Computed density and volume per atom of crystals that contain cerium

For 14 crystals that contain cerium, the density and volume per atom given below were calculated with PBEsol using CP2K. Unlike the other columns, the mean atomic mass derives from the formula rather than from the calculations. Such calculations leave open whether each of these crystals can be synthesized. Some of them have been described only theoretically.

```
crystal	structure	density (g/cm³)	volume per atom (Å³)	mean atomic mass (u)
Ce2ZrS6	P-3m1	4.750	21.9	62.6
Ce2ZrSe6	P-3m1	6.036	25.8	93.9
CeO2	rutile	6.097	15.6	57.4
CeZnCuO4	I4mm	6.552	12.1	47.6
Ce2ZrO6	P-3m1	6.928	12.4	51.9
CeSnO4	P4/mmm	7.085	12.6	53.8
CeMo2Si2C	P4/mmm	7.104	15.6	66.7
CeSnO4	P4/nmm	7.131	12.5	53.8
CeCdCuO4	I4mm	7.186	12.5	54.3
CeO2	fluorite	7.190	13.2	57.4
CeNi2B2C	I4/mmm	7.359	10.9	48.5
CeNi2Ge2	I4/mmm	8.095	16.5	80.6
CeRh3B	Pm-3m	10.336	14.8	91.9
CeIr3B	Pm-3m	16.037	15.1	145.5
```

The volume per atom ranges from 10.9 Å³ for CeNi2B2C to 25.8 Å³ for Ce2ZrSe6. Crystals with a larger volume per atom generally have a higher mean atomic mass as well. One departure from the trend concerns Ce2ZrS6 and CeIr3B. The volume per atom is 21.9 Å³ for Ce2ZrS6 and 15.1 Å³ for CeIr3B, while the mean atomic mass is 62.6 u and 145.5 u respectively, so the mean atomic mass of Ce2ZrS6 is lower. Likewise, CeO2 (rutile) and CeRh3B do not follow the pattern. With 15.6 Å³, CeO2 (rutile) has the larger volume per atom of the two, compared with 14.8 Å³ for CeRh3B, yet the mean atomic mass of CeO2 (rutile) (57.4 u) is lower than that of CeRh3B (91.9 u). The volume per atom increases steadily down the group in the series Ce2ZrO6 12.4 Å³, Ce2ZrS6 21.9 Å³, Ce2ZrSe6 25.8 Å³.